Values of effective electron mass and band gap across crystals of space group C222_1

Using VASP 6.6.1 at the r2SCAN level, we calculated the effective electron mass and band gap of 7 crystals of space group C222_1. The table summarizes the results. Before the calculations, each crystal structure was relaxed with PBEsol. The mean atomic mass requires no calculation, as the formula determines it.

| crystal | mean atomic mass (u) | electron mass (mₑ) | band gap (eV) |
|---|---|---|---|
| LuSc2TaO7 | 50.7 | 1.21 | 3.9 |
| LaAs3O9 | 39.1 | 0.66 | 3.6 |
| GeO2 | 34.9 | 0.48 | 4.1 |
| Na2ZnSiO4 | 25.4 | 0.43 | 3.8 |
| Na2ZnSnO4 | 36.8 | 0.35 | 2.2 |
| Na2ZnPbO4 | 47.8 | 0.34 | 1.2 |
| AlIn2As3 | 80.2 | 0.06 | 0.9 |

In most cases, the effective electron mass is larger where the band gap is larger. The trend does not hold for GeO2 and LuSc2TaO7. Although the band gap of GeO2 is larger (4.1 eV versus 3.9 eV), its effective electron mass, 0.48 mₑ, is smaller than that of LuSc2TaO7, 1.21 mₑ. The largest band gap belongs to GeO2 (4.1 eV), the smallest to AlIn2As3 (0.9 eV).